**Table of band gaps for crystals that contain hafnium**

The table holds calculated band gaps. It covers 16 crystals that contain hafnium. The calculations used G0W0@PBE in VASP 6.6.1. The crystal structures were relaxed beforehand with a different method, PBEsol. The mass column needs no calculation. The formula fixes it.

```
crystal,structure,mean atomic mass (u),band gap (eV)
Y2HfGeO7,Cm,49.2,6.157
BaCaZrHfO6,F-43m,54.3,5.017
HfO2,Pca2_1,70.2,6.021
ZrHf2TiO8,I-4,52.0,5.384
MgHfB2O6,R-3,32.0,7.508
Hf2TiSiO8,I-4m2,46.7,6.125
HfSiO4,F-43m,45.1,7.077
BaSrHf2O6,R3m,67.8,5.206
HfSiCO6,P1,35.0,7.315
ZrHf2TiO8,Pm,52.0,4.867
ZrHfO4,I4_1/a,55.6,5.912
ZrHfS4,I-4m2,66.3,0.871
Hf3TiO8,P-4m2,59.3,4.037
Hf3TiO8,P-43m,59.3,5.495
Hf2GeO6,P-3m1,58.4,3.399
HfTiPb2O6,Fm-3m,73.7,2.758
```

There is a negative tendency. Where the band gap is larger, the mean atomic mass is mostly lower. An exception: HfO2 has a larger band gap than ZrHf2TiO8 (Pm) (6.021 eV against 4.867 eV). Its mean atomic mass is higher all the same (70.2 u against 52.0 u). The calculations describe each crystal but not its preparation. Some of these crystals are purely theoretical.